# Calculated net spin moment per atom, density of states near the Fermi level and work function for films that contain cobalt

In this example, VASP 6.6.1 and vdW-DF-cx were used to calculate the net spin moment per atom, density of states near the Fermi level and work function for 6 films that contain cobalt, and the results are collected in the table below. These calculations start from structures that had already been relaxed with PBEsol.

```
crystal        crystal structure                    film  net moment per atom (μB)  DOS within 0.2 eV of the Fermi level (states/eV per atom)  work function (eV)
MnCoGe2(100)                C2/m                   5.5 Å                      0.88                                                        0.6               4.350
FeCo(110)              CsCl type                   9.9 Å                      2.21                                                        0.7               5.010
CaCo2As2(101)             I4/mmm                  11.0 Å                      0.04                                                        0.7               4.653
AlCo(11-20)                 R-3m                   9.4 Å                      0.34                                                        1.0               4.276
CoRu(0001)                     –  8 Å, Co at the surface                      0.76                                                        1.4               4.803
FeCo2Ni(110)              P4/mmm                   3.5 Å                      1.81                                                        1.4               4.818
```

Next, compare work function and net spin moment per atom. In this table, a larger work function usually goes along with a larger net spin moment per atom. Looking closely, CaCo2As2(101) and MnCoGe2(100) do not fit the pattern. The work function is 4.653 eV for CaCo2As2(101) and 4.350 eV for MnCoGe2(100), while the net spin moment per atom is 0.04 μB for CaCo2As2(101) and 0.88 μB for MnCoGe2(100), so the net spin moment per atom of CaCo2As2(101) is smaller. The largest net spin moment per atom belongs to FeCo(110), at 2.21 μB. At the other end sits CaCo2As2(101), whose net spin moment per atom of 0.04 μB is the smallest in the table.